Crystals of space group C2/m: maximum atomic spin moment and mean nearest-neighbour distance

I calculated the maximum atomic spin moment and mean nearest-neighbour distance of 16 crystals of space group C2/m with PBEsol, using Quantum ESPRESSO 7.5, and collected the results in the following table.

```
crystal    max. spin moment of an atom (μB)  mean nearest-neighbour distance (Å)
Mn3Hg2O8                              2.425                                1.930
CrFe4                                 2.238                                2.419
Ti2NbMoO8                             0.692                                1.970
Cu2P2O7                               0.576                                1.604
Ca2Mn3O8                              2.424                                1.934
MnFe2Co2                              2.459                                2.417
Co2Ni4Pt3                             1.917                                2.510
VO2                                   0.789                                1.804
CrNiB8                                0.109                                1.790
V2CoO6                                2.320                                1.726
Mg2Mn3O8                              2.411                                1.898
CrPdO2                                2.147                                1.966
V2NiO6                                1.433                                1.723
V3Te4                                 1.679                                2.654
LiVS2                                 0.932                                2.408
Zr2TiNbO8                             0.237                                2.019
```

At the top end, the maximum atomic spin moment of MnFe2Co2 was 2.459 μB. At the bottom end was CrNiB8, with a maximum atomic spin moment of 0.109 μB. Sorting the crystals by maximum atomic spin moment did not bring them into any recognisable order of mean nearest-neighbour distance. For the 4 crystals that contain manganese, the mean maximum atomic spin moment came to 2.430 μB, compared with 1.256 μB for all the others. With a maximum atomic spin moment of 2.425 μB, Mn3Hg2O8 was almost level with MnFe2Co2, which had 2.459 μB. The mean nearest-neighbour distance of the two, however, was 1.930 Å and 2.417 Å, a clear difference.